The following table brings together 11 crystals of space group R-3 that contain oxygen, with band gap and mean nearest-neighbour distance for each, as calculated with PBE in the program Quantum ESPRESSO.

| crystal | band gap (eV) | mean nearest-neighbour distance (Å) |
|---|---|---|
| Li8NbO6 | 0.00 | 1.9369 |
| Li2ReMoO6 | 0.00 | 1.9658 |
| NaNbO3 | 4.09 | 1.9990 |
| Sc4Ti3O12 | 2.64 | 2.0015 |
| AgNbO3 | 2.28 | 2.0132 |
| TaNbAg2O6 | 1.56 | 2.0961 |
| La2TiPbO6 | 2.22 | 2.1241 |
| Rb2LiOs2O6 | 0.00 | 2.1808 |
| Ba2LaIrO6 | 0.00 | 2.1932 |
| La2HfPbO6 | 2.55 | 2.2024 |
| La2ZrPbO6 | 2.59 | 2.2174 |

No consistent relation between the mean nearest-neighbour distance and the band gap emerges from these values. In the series La2TiPbO6 2.22 eV, La2ZrPbO6 2.59 eV, La2HfPbO6 2.55 eV, one element moves down its group, but the band gap does not follow a single direction. Among the 3 entries that contain lithium, the mean band gap is 0.00 eV, while for the others it is 2.24 eV. Ba2LaIrO6 and La2HfPbO6 are almost identical in mean nearest-neighbour distance, at 2.1932 Å and 2.2024 Å, yet their band gap differs clearly: 0.00 eV against 2.55 eV.